### Table of change in volume per atom and distance to the site's neighbours for point defects in crystals that contain copper

The table lists the change in volume per atom and distance to the site's neighbours of 14 point defects in crystals that contain copper, calculated with r2SCAN in the unnamed plane-wave code.

```
crystal,crystal structure,defect,change in volume (%),mean distance to neighbours (Å)
GaCuTe2,R3m,"Pb-doped, cell of 28 atoms",5.798,3.06
Al3NiCuPt,R3m,25% Pb,3.751,2.75
Cu2HgSnTe4,I-42m,"Zn-doped, cell of 32 atoms",-1.302,2.69
Al4CuPt3,R3,"Ag-doped, cell of 32 atoms",1.078,2.67
ZnCu2GeTe4,I-4,"Li-doped, cell of 40 atoms",-0.207,2.66
BaCu,P6_3/mmc,6.25% Pd,0.220,2.64
CuSn,NiAs type,"Ga-doped, cell of 32 atoms",-1.201,2.62
Al3CuPt,P3m1,"Fe-doped, +2% biaxial strain in the (0001) plane, cell of 45 atoms",-0.431,2.58
InCuSe2,I-42d,"Mg-doped, cell of 32 atoms",-0.785,2.57
CuPd,CsCl type,"Co-doped, cell of 32 atoms",-0.621,2.53
LaCuO3,R-3c,12.5% Cd,3.077,2.15
GaInCu2O4,Pmma,"Sn-doped, cell of 32 atoms",3.713,2.11
MgCu2O3,Pmmn,"F-doped, cell of 48 atoms",0.542,2.09
Ba2CuO2F,R-3m,"Ni-doped, cell of 42 atoms",-0.197,1.76
```

No evident pattern links the change in volume per atom to the distance to the site's neighbours among these crystals. At the extremes of change in volume per atom stand Pb-doped GaCuTe2 with 5.798 % and Zn-doped Cu2HgSnTe4 with -1.302 %.